Using ABINIT 10.8.3 with revPBE, I obtained the band gaps of 10 crystals that contain nitrogen, listed in the table below. I took the geometries from a prior relaxation with PBE. I derived the mean atomic mass from the chemical formula, not from the calculations. I note that revPBE usually gives band gaps smaller than those measured.

| crystal | structure | band gap (eV) | mean atomic mass (u) |
|---|---|---|---|
| AlN | NiAs type | 4.8 | 20.5 |
| ScAlN2 | P3m1 | 3.1 | 25.0 |
| Mg4SiGe2SnN8 | P1 | 2.5 | 31.3 |
| Al2GaAsN2 | P3m1 | 0.0 | 37.8 |
| MgSnN2 | P-4m2 | 0.8 | 42.8 |
| YScInN3 | P3m1 | 1.2 | 48.5 |
| ZnSnN2 | P-4m2 | 0.0 | 53.0 |
| InN | NiAs type | 0.0 | 64.4 |
| InN | wurtzite | 0.0 | 64.4 |
| Ta3W3N4 | P4mm | 0.0 | 115.0 |

The mean atomic mass and the band gap mostly move in opposite directions in this table: a higher mean atomic mass usually goes with a smaller band gap. For YScInN3 and Al2GaAsN2, the trend is reversed: YScInN3 has the higher mean atomic mass of the two (48.5 u and 37.8 u), but the band gap of YScInN3 (1.2 eV) is larger than that of Al2GaAsN2 (0.0 eV). I find a mean band gap of 2.6 eV for the 3 crystals that contain aluminium, and 0.6 eV for the rest.